Computed lattice parameter a, Poisson's ratio and longitudinal speed of sound of crystals of space group Pm-3

Each row is one of 16 crystals of space group Pm-3, and the columns give the lattice parameter a, Poisson's ratio and longitudinal speed of sound. The numbers are calculated, using MACE-MPA-0 as implemented in MACE 0.3.16.

| crystal | a (Å) | Poisson's ratio | longitudinal speed of sound (km/s) |
|---|---|---|---|
| Nb6InCd | 5.3138 | 0.30 | 4.7 |
| SrCaPt6O8 | 5.8788 | 0.35 | 4.7 |
| Nb6SnPb | 5.3516 | 0.29 | 4.8 |
| Ti6GaPb | 5.1795 | 0.33 | 4.9 |
| Ta6RhIr | 5.1390 | 0.36 | 5.0 |
| Nb6AlIn | 5.2711 | 0.28 | 5.1 |
| AlGaW6 | 4.9912 | 0.30 | 5.4 |
| PtIrMo6 | 4.9865 | 0.39 | 5.5 |
| CoPtMo6 | 4.9585 | 0.37 | 5.8 |
| Cr6CdGe | 4.6887 | 0.34 | 5.8 |
| V6FeGe | 4.6691 | 0.28 | 6.1 |
| Nb6SiAs | 5.1434 | 0.29 | 6.2 |
| CoCuMo6 | 4.9243 | 0.34 | 6.3 |
| V6NiSi | 4.6590 | 0.30 | 6.4 |
| AlGaMo6 | 4.9722 | 0.33 | 6.7 |
| Cr6AlGa | 4.6134 | 0.24 | 6.9 |

Roughly speaking, the crystals with the higher longitudinal speed of sound are the ones with the smaller lattice parameter a, though there are exceptions. One pair that breaks the pattern is AlGaMo6 and V6FeGe. The longitudinal speed of sound of AlGaMo6 is 6.7 km/s and that of V6FeGe is 6.1 km/s, yet the lattice parameter a of AlGaMo6, 4.9722 Å, is larger than the 4.6691 Å of V6FeGe. Look also at Nb6SiAs and PtIrMo6. Here Nb6SiAs has the higher longitudinal speed of sound, 6.2 km/s against 5.5 km/s, while its lattice parameter a, at 5.1434 Å, is larger than that of PtIrMo6, which is 4.9865 Å.